Calculation results for crystals of space group Cm, formation energy, maximum zone-centre phonon frequency without LO shift and shear modulus

Calculations with PET-MAD-S 1.6 in UPET 0.3.1 gave the formation energy, maximum zone-centre phonon frequency without LO shift and shear modulus of 8 crystals of space group Cm. These values are collected in the table. The mean atomic mass is not a calculated result. It follows from the formula.

\begin{tabular}{lrrrr}
\hline
crystal & formation energy (eV/atom) & mean atomic mass (u) & max. phonon at Γ, no LO shift (cm⁻¹) & shear modulus (GPa) \\
\hline
YAlGa2N4 & -1.022 & 38.9 & 744.2 & 61.5 \\
Y3Al2InN6 & -1.345 & 43.3 & 812.3 & 58.3 \\
Mg5Cd5Se8S2 & -1.139 & 69.0 & 357.8 & 17.0 \\
AlInSbN & -0.261 & 69.4 & 726.2 & 24.7 \\
Al2GaAuSb4 & -0.105 & 101.0 & 298.6 & 16.5 \\
TaNb5Sb6 & -0.164 & 114.7 & 238.0 & 50.4 \\
Ge5Pb3 & 0.199 & 123.1 & 242.8 & 22.1 \\
HfNb & 0.071 & 135.7 & 189.7 & 28.8 \\
\hline
\end{tabular}

The formation energy is highest for Ge5Pb3 and lowest for Y3Al2InN6. The values are 0.199 eV/atom and -1.345 eV/atom. In most pairs of crystals, the one with the higher mean atomic mass also has the higher formation energy.

Check Y3Al2InN6 and YAlGa2N4 for yourself. Y3Al2InN6 has the higher mean atomic mass (43.3 u, against 38.9 u for YAlGa2N4), yet its formation energy (-1.345 eV/atom) is lower than that of YAlGa2N4 (-1.022 eV/atom). With 69.0 u and 69.4 u, the mean atomic mass of Mg5Cd5Se8S2 and AlInSbN is nearly the same. The formation energy of Mg5Cd5Se8S2 is -1.139 eV/atom, that of AlInSbN is -0.261 eV/atom.